## A comparison of outward shift of the neighbours, density of states near the Fermi level and defect formation energy across platinum vacancies

Calculations with PBEsol in the unnamed code provide the outward shift of the neighbours, density of states near the Fermi level and defect formation energy of the 6 platinum vacancies shown in the table below.

```
crystal     crystal structure                                                                   defect  mean outward shift of neighbours (Å)  DOS within 0.4 eV of the Fermi level (states/eV per atom)  defect formation energy (eV)
Al3NiPt                    Cm  Pt vacancy, −0.5% biaxial strain in the (11-20) plane, cell of 29 atoms                                 -0.04                                                      0.275                         3.111
FeNi6Pt                 Fm-3m                                             Pt vacancy, cell of 31 atoms                                 -0.06                                                      1.168                         2.384
FeNiPt2                P4/mmm                                             Pt vacancy, cell of 31 atoms                                 -0.06                                                      0.912                         2.126
YGa3Pt                  I-4m2                                             Pt vacancy, cell of 24 atoms                                 -0.22                                                      0.399                         1.916
PdPt7Si7Ge                 Pm                               Pt vacancy (site 5 of 7), cell of 31 atoms                                 -0.12                                                      0.251                         1.766
Pt4Si3Ge                   Pm                               Pt vacancy (site 3 of 4), cell of 31 atoms                                 -0.10                                                      0.259                         1.649
```

The outward shift of the neighbours is largest for the Pt vacancy in Al3NiPt, at -0.04 Å, and smallest for the Pt vacancy in YGa3Pt, at -0.22 Å. The table shows a broad tendency for the defect formation energy to follow the outward shift of the neighbours: where the outward shift of the neighbours is larger, the defect formation energy is usually higher too. The Pt vacancy in Pt4Si3Ge departs from this tendency. Its outward shift of the neighbours is larger than that of the Pt vacancy in YGa3Pt (-0.10 Å against -0.22 Å), yet its defect formation energy is lower (1.649 eV against 1.916 eV). Separating out the 3 crystals that contain nickel gives a mean outward shift of the neighbours of -0.05 Å for this group and -0.15 Å for the others.

These defects are neutral. In each case the energy is for atoms exchanged with the pure elements.